This table covers 13 single layers. For each, the effective hole mass and effective electron mass were computed with LDA. GPAW was used. A separate method, PBEsol, was used earlier to relax the structures.

```
crystal     hole mass (mₑ)  electron mass (mₑ)
AgBiAs2Se6             0.2                0.10
As4SeS5                0.6                0.75
As2Se3                 0.4                0.95
As4Se3S3               0.5                0.89
As2Se2S                0.4                0.77
Mo2SeS3                0.6                0.53
AgBiP2Se6              0.9                0.16
As2S3                  0.7                0.87
MoTeSe                 0.9                0.60
Pb3SO6                 1.2                0.61
AgBiSb2Se6             0.2                0.09
GaIn2Sb3S9             0.5                0.18
MoTe2                  0.7                0.58
```

For these crystals, the effective electron mass cannot be told from the effective hole mass. No clear relation is found. Of all entries, the effective electron mass of As2Se3 is largest (0.95 mₑ). That of AgBiSb2Se6 is smallest (0.09 mₑ).